## Elastic constant C33, transverse speed of sound and density of states near the Fermi level of crystals that contain nickel

Here we list elastic constant C33, transverse speed of sound and density of states near the Fermi level for 10 crystals that contain nickel. The calculations used PBEsol and were run in VASP.

| crystal | structure | C33 (GPa) | transverse speed of sound (km/s) | DOS within 0.2 eV of the Fermi level (states/eV per atom) |
|---|---|---|---|---|
| Sr2NiCuP2 | P-6m2 | 120 | 3.1 | 0.4 |
| ZnNiSn2 | P-3m1 | 162 | 2.2 | 0.4 |
| LuNi2Ge2 | I4/mmm | 211 | 2.2 | 0.6 |
| Al3NiRhIr | P4mm | 249 | 3.1 | 0.4 |
| Mn2NiPt | P4/mmm | 255 | 2.5 | 0.7 |
| ZrNiSi4 | R-3m | 295 | 4.0 | 0.3 |
| CoNi2Pt3 | P4/mmm | 327 | 2.6 | 1.4 |
| Ni4W | I4/m | 349 | 2.9 | 0.9 |
| NiPtRu2 | P3m1 | 480 | 2.8 | 1.3 |
| NiRh2 | P-3m1 | 480 | 3.5 | 1.6 |

Crystals with a higher elastic constant C33 mostly have a higher density of states near the Fermi level as well. There are exceptions. Compare ZrNiSi4 and LuNi2Ge2. ZrNiSi4 has the higher elastic constant C33, 295 GPa against 211 GPa. But its density of states near the Fermi level is lower, 0.3 states/eV per atom against 0.6 states/eV per atom.